The table below lists the change in volume per atom and distance to the site's neighbours of 14 point defects in crystals that contain cadmium, as they were calculated with r2SCAN in VASP.

```
crystal	crystal structure	defect	change in volume (%)	mean distance to neighbours (Å)
CdP2	Pna2_1	Hg-doped, cell of 24 atoms	-0.16	2.5898
Cd3SeS2	I4/mmm	10% As	0.79	2.7843
Cd3TeSe2	P3m1	As-doped, cell of 24 atoms	-2.10	2.6012
Cd5Te3Se2	R3m	Ag-doped, cell of 30 atoms	-0.87	2.7442
CdSnO3	R32	Ag-doped, cell of 30 atoms	-0.12	2.3440
HgCdSe2	Pmn2_1	6.25% Bi	1.52	2.8106
Cd4Te2SeS	R3m	Ga-doped, cell of 32 atoms	-0.29	2.6143
CdSe	wurtzite	5.56% Be	-2.74	2.3052
Cr2CdSe4	spinel	In-doped, cell of 28 atoms	1.06	2.6166
CdSnAs2	I-42d	25% Al	-1.13	2.4809
HgCdTe2	R3m	In-doped, cell of 28 atoms	1.15	2.8552
Cd8SeS7	Cmmm	Sb-doped, cell of 32 atoms	2.29	2.8711
CdS	zinc blende	6.25% I	3.55	3.0046
KCdSb	P4/nmm	Ge-doped, cell of 24 atoms	-1.75	2.8117
```

The largest distance to the site's neighbours in the table was that of CdS with 6.25% I, 3.0046 Å, and the smallest was that of CdSe with 5.56% Be, 2.3052 Å. Where the change in volume per atom was larger, the distance to the site's neighbours was mostly larger too. An exception was found in Ag-doped CdSnO3 and Ge-doped KCdSb. Although the change in volume per atom was larger for Ag-doped CdSnO3 (-0.12 %) than for Ge-doped KCdSb (-1.75 %), the distance to the site's neighbours of Ag-doped CdSnO3 was smaller: 2.3440 Å against 2.8117 Å. The 4 crystals that contain sulfur had a mean distance to the site's neighbours of 2.8186 Å, the others one of 2.6159 Å.